Each row gives the calculated lattice parameter a and formation energy for one of 7 crystals of space group P3. The calculations used PBE+D3(BJ), run in VASP.

<table>
<tr><th>crystal</th><th>a (Å)</th><th>formation energy (eV/atom)</th></tr>
<tr><td>BiSbI3Cl3</td><td>7.2018</td><td>−0.8581</td></tr>
<tr><td>SbAsI3Cl3</td><td>7.0972</td><td>−0.7042</td></tr>
<tr><td>InSbI3Cl3</td><td>7.0709</td><td>−0.8943</td></tr>
<tr><td>GaSbI3Cl3</td><td>6.9625</td><td>−0.8551</td></tr>
<tr><td>Ga2In2TeSeS2</td><td>6.7156</td><td>−0.4524</td></tr>
<tr><td>Al4Te2SeS</td><td>6.6742</td><td>−0.4808</td></tr>
<tr><td>Al4TeSe2S</td><td>6.5157</td><td>−0.6151</td></tr>
</table>

No crystal in the table exceeds the lattice parameter a of BiSbI3Cl3, which is 7.2018 Å. None falls below that of Al4TeSe2S, which is 6.5157 Å. Where the formation energy is higher, the lattice parameter a is mostly smaller. Ga2In2TeSeS2 and Al4TeSe2S depart from this. Ga2In2TeSeS2 has the higher formation energy (−0.4524 eV/atom against −0.6151 eV/atom), yet its lattice parameter a is larger (6.7156 Å against 6.5157 Å). The 3 crystals that contain sulfur have a mean lattice parameter a of 6.6352 Å, against 7.0831 Å for the others.